UPET was used with PET-OMat-S for all entries. The table holds Debye temperature, volume per atom, elastic constant C12 and Young's modulus. It covers 18 crystals that contain tantalum.

```
crystal     structure  elastic Debye temperature (K)  volume per atom (Å³)  C12 (GPa)  Young's modulus (GPa)
Rb2TaCl6        Fm-3m                         135.51                  30.4        9.7                  14.40
TaNb3           Fm-3m                         131.43                  18.3      147.7                  31.80
TaCu        CsCl type                         187.72                  15.1      183.2                  72.34
Ta8Cr          I4/mmm                         205.88                  17.6      155.5                 111.34
TiTaAl2        P4/mmm                         405.13                  16.5       42.0                 175.36
Ta2Ir          I4/mcm                         259.14                  17.7      228.6                 191.82
TaAl3Ni2       P4/mmm                         434.43                  13.6       95.5                 194.83
Ta2CuRu          P4mm                         306.97                  15.6      193.6                 197.62
TaAlSiC           R3m                         458.93                  13.4      110.3                 212.32
TaSN           P4/nmm                         417.96                  12.9      153.1                 221.64
Ta6VSiC4        P-6m2                         383.21                  13.1      181.5                 248.94
TaNbCrN3         P3m1                         496.85                  10.1      183.4                 276.69
Ta2W4Mo          R-3m                         325.61                  16.6      189.5                 279.48
TaW7            P-4m2                         330.08                  16.7      148.2                 307.50
Li2TaPO6           R3                         748.88                   9.1       48.7                 317.85
Ta2Nb3V2C7        R3m                         660.87                  10.7      168.4                 443.21
Hf2TaC3         P-3m1                         537.96                  12.0      126.2                 447.62
TaMo2CN2         P3m1                         629.39                  10.6      199.6                 476.17
```

A higher Debye temperature mostly goes with a smaller volume per atom. The link is not strict. Not every pair fits. TaW7 has the higher Debye temperature, 330.08 K compared with 187.72 K for TaCu. Its volume per atom, 16.7 Å³, is larger than the 15.1 Å³ of TaCu. The mean Debye temperature is 534.07 K for the 5 crystals that contain carbon. It is 337.35 K for the remaining ones. Li2TaPO6 has the highest Debye temperature in the table, at 748.88 K. TaNb3 has the lowest, at 131.43 K.